# Table of bulk modulus and elastic constant C11 for crystals that contain tantalum

Below you'll find 7 crystals that contain tantalum with their bulk modulus and elastic constant C11. These are calculated values. The method was SevenNet-l3i5, run in SevenNet.

| crystal | bulk modulus (GPa) | C11 (GPa) |
|---|---|---|
| TaNb3Co8 (R3m) | 225.92 | 335.01 |
| TaAlWMo (F-43m) | 237.34 | 261.23 |
| Li2TaNbSe6 (R-3) | 47.79 | 69.53 |
| Ba3TaPb2O9 (P4/mmm) | 106.33 | 207.94 |
| LiLaTa2O6 (P4/mmm) | 188.05 | 350.25 |
| ScZrTaO6 (P4_2nm) | 196.92 | 243.21 |
| TaCoSi (half-Heusler) | 173.32 | 226.91 |

Crystals with a higher bulk modulus mostly have a higher elastic constant C11 as well. It is a tendency, not a strict rule. Compare TaAlWMo with LiLaTa2O6. TaAlWMo has the higher bulk modulus of the two, 237.34 GPa against 188.05 GPa. Its elastic constant C11 is still lower, 261.23 GPa against 350.25 GPa. The elastic constant C11 ranges from 69.53 GPa for Li2TaNbSe6 to 350.25 GPa for LiLaTa2O6.